### Net spin moment per atom and work function of films that contain manganese

Calculations with rev-vdW-DF2 in VASP 6.6.1 give the net spin moment per atom and work function of 11 films that contain manganese, collected in the table below. The atoms sit where a prior relaxation with PBEsol placed them.

```json
[
  {"crystal": "MnFeNiPt(110)", "crystal structure": "P4mm", "film": "11.4 Å", "net moment per atom (μB)": 1.867, "work function (eV)": 4.906},
  {"crystal": "MnSb(11-20)", "crystal structure": "NiAs type", "film": "8.0 Å", "net moment per atom (μB)": 1.558, "work function (eV)": 4.510},
  {"crystal": "Mn2CuSn(100)", "crystal structure": "Ama2", "film": "8.6 Å", "net moment per atom (μB)": 1.362, "work function (eV)": 4.605},
  {"crystal": "MnAs(001)", "crystal structure": "Pnma", "film": "6.0 Å", "net moment per atom (μB)": 1.159, "work function (eV)": 5.036},
  {"crystal": "MnB(001)", "crystal structure": "Pnma", "film": "6.1 Å", "net moment per atom (μB)": 0.755, "work function (eV)": 5.046},
  {"crystal": "Ti8Mn4C3O3(110)", "crystal structure": "–", "film": "7 Å, Mn at the surface", "net moment per atom (μB)": 0.589, "work function (eV)": 3.855},
  {"crystal": "LaMnSi(100)", "crystal structure": "P4/nmm", "film": "10.0 Å", "net moment per atom (μB)": 0.567, "work function (eV)": 3.110},
  {"crystal": "VMnO4(100)", "crystal structure": "Cmmm", "film": "12.6 Å", "net moment per atom (μB)": 0.542, "work function (eV)": 6.518},
  {"crystal": "TiMnRhGe(110)", "crystal structure": "F-43m", "film": "12.6 Å", "net moment per atom (μB)": 0.202, "work function (eV)": 4.630},
  {"crystal": "Mn2Fe5Si7(110)", "crystal structure": "–", "film": "14 Å, Mn at the surface", "net moment per atom (μB)": 0.185, "work function (eV)": 5.012},
  {"crystal": "V2MnCo(110)", "crystal structure": "P4/mmm", "film": "8.1 Å", "net moment per atom (μB)": 0.107, "work function (eV)": 4.840}
]
```

Knowing the net spin moment per atom of a crystal here says little about its work function. VMnO4(100) tops the list for work function with 6.518 eV, while LaMnSi(100) comes last with 3.110 eV.